The following table lists 7 crystals of 5 elements together with their Poisson's ratio, estimated Vickers hardness and effective electron mass, values that were obtained from PBE calculations carried out in VASP. The mean atomic mass listed in the table is not a result of the calculations but follows directly from the chemical formula.

| crystal | structure | Poisson's ratio | mean atomic mass (u) | estimated Vickers hardness (GPa) | electron mass (mₑ) |
|---|---|---|---|---|---|
| AlGaInAsP2 | Pmm2 | 0.257 | 58 | 5.90 | 0.091 |
| Al3GaSbAs2P | Cm | 0.250 | 57 | 5.74 | 0.112 |
| Al3InSbAs2P | Pmm2 | 0.261 | 62 | 5.18 | 0.097 |
| Al2In2SbAsP2 | Pmm2 | 0.270 | 68 | 4.81 | 0.075 |
| Al3InSb2AsP | Pmm2 | 0.262 | 68 | 4.75 | 0.088 |
| Al3In3SbAs3P2 | P31m | 0.274 | 69 | 4.69 | 0.058 |
| Al2In2SbAs2P | Pmm2 | 0.267 | 73 | 4.63 | 0.051 |

Of all the crystals listed, Al3In3SbAs3P2 shows the highest Poisson's ratio (0.274), while the lowest Poisson's ratio belongs to Al3GaSbAs2P (0.250). The mean atomic mass and the Poisson's ratio broadly move together in this set, so that crystals with a higher mean atomic mass mostly show a higher Poisson's ratio as well. Al2In2SbAs2P runs against this tendency: its mean atomic mass of 73 u is higher than that of Al2In2SbAsP2 (68 u), yet its Poisson's ratio, 0.267, is lower than the 0.270 found for Al2In2SbAsP2.